The table lists the density and volume per atom of 9 crystals that contain zinc, calculated with PET-OMat-S in UPET. Unlike the other columns, the mean atomic mass is fixed by the formula alone.

```
crystal             density (g/cm³)  volume per atom (Å³)  mean atomic mass (u)
La2ZnAu (P4/mmm)                8.4                 26.81                   135
ZnAu2SiSe4 (I-4)                6.8                 24.63                   100
ZrZnAg2Se4 (I-42m)              5.3                 27.03                    86
TbYZn4 (P6/mmm)                 6.9                 20.50                    85
ZnPbS2 (P3m1)                   5.2                 27.06                    84
Zn3HgSeS3 (P3m1)                5.2                 22.65                    71
Zn2Cd5S7 (R3m)                  4.5                 24.41                    66
MgZnO2 (R3m)                    4.1                 12.31                    30
ZnSiO3 (C2/m)                   4.8                  9.83                    28
```

In the table, the largest volume per atom belongs to ZnPbS2 (27.06 Å³) and the smallest volume per atom to ZnSiO3 (9.83 Å³). The mean atomic mass and the volume per atom tend to increase together across the table. A counterexample is ZnAu2SiSe4, whose mean atomic mass of 100 u is higher than the 84 u of ZnPbS2, while its volume per atom, 24.63 Å³, is smaller than the 27.06 Å³ found for ZnPbS2.